Data set of density and volume per atom for crystals that contain germanium

Each row of the table is one of 15 crystals that contain germanium, and the columns give the density and volume per atom. All values come from calculations with PBEsol, run in GPAW 26.7.0.

| crystal | structure | density (g/cm³) | volume per atom (Å³) |
|---|---|---|---|
| CaCd3Ge | P4/nmm | 6.5 | 23.1 |
| HfTa2Ge6 | C222 | 11.1 | 16.2 |
| Ti3CoNi2Si2Ge | Pm | 6.4 | 13.0 |
| Co2PtGe6 | Immm | 8.8 | 15.7 |
| CaGeH2O4 | I-42d | 3.6 | 10.2 |
| HfSi3GeSnN8 | Pm | 5.4 | 12.5 |
| Si4Ge3SnC8 | R3m | 4.9 | 11.7 |
| Ge3SnS4 | Cm | 4.8 | 20.3 |
| Ge2SnS3 | Cm | 4.8 | 20.9 |
| Si5Ge6Pb | P3m1 | 4.7 | 22.8 |
| Si5Ge | P-3m1 | 2.9 | 20.6 |
| MnCoGe2 | C2/m | 8.2 | 13.0 |
| PdPt3SiGe3 | Pm | 12.3 | 15.8 |
| PtRuSiGe | Pm | 11.3 | 14.6 |
| TaVSi2Ge2 | Cm | 8.3 | 14.4 |

The density ranges from 2.9 g/cm³ for Si5Ge to 12.3 g/cm³ for PdPt3SiGe3. There is no clear connection between the volume per atom and the density among these crystals. A crystal's density equals its mean atomic mass divided by its volume per atom. In units of u and Å³, a factor of 1.6605 converts this to g/cm³. For the 3 crystals in the table that contain platinum, the density averages 10.8 g/cm³, while the remaining crystals average 6.0 g/cm³.